I ran PBE calculations in VASP on 14 crystals of space group R32, and the table below collects their elastic constant C13, elastic constant C11, refractive index and elastic constant C12.

| crystal | C13 (GPa) | C11 (GPa) | long-wavelength refractive index | C12 (GPa) |
|---|---|---|---|---|
| AlGaO3 | 112 | 395 | 1.95 | 158 |
| MgSiO3 | 96 | 358 | 1.81 | 144 |
| ZnSiO3 | 101 | 334 | 1.98 | 205 |
| AlInO3 | 109 | 331 | 2.04 | 157 |
| ScGaO3 | 116 | 314 | 2.16 | 147 |
| YAlO3 | 112 | 303 | 1.98 | 145 |
| MgGeO3 | 89 | 303 | 1.97 | 121 |
| ScInO3 | 108 | 274 | 2.18 | 139 |
| ZrCdO3 | 87 | 209 | 2.24 | 129 |
| Ca2SiCO6 | 44 | 141 | 1.69 | 57 |
| BaSc2B2O7 | 52 | 109 | 1.66 | 49 |
| SiO2 | 62 | 77 | 1.45 | 30 |
| GeO2 | 38 | 47 | 1.57 | 22 |
| SnO2 | 24 | 24 | 1.63 | 14 |

On the whole, the refractive index follows the elastic constant C13: a higher elastic constant C13 mostly comes with a higher refractive index. Compare AlGaO3 with ZrCdO3: AlGaO3 has the higher elastic constant C13 (112 GPa versus 87 GPa), but a refractive index (1.95) that is lower than that of ZrCdO3 (2.24).

The series SiO2 1.45, GeO2 1.57, SnO2 1.63 varies a single element down its group. The refractive index rises throughout. I find the highest refractive index for ZrCdO3 (2.24) and the lowest for SiO2 (1.45).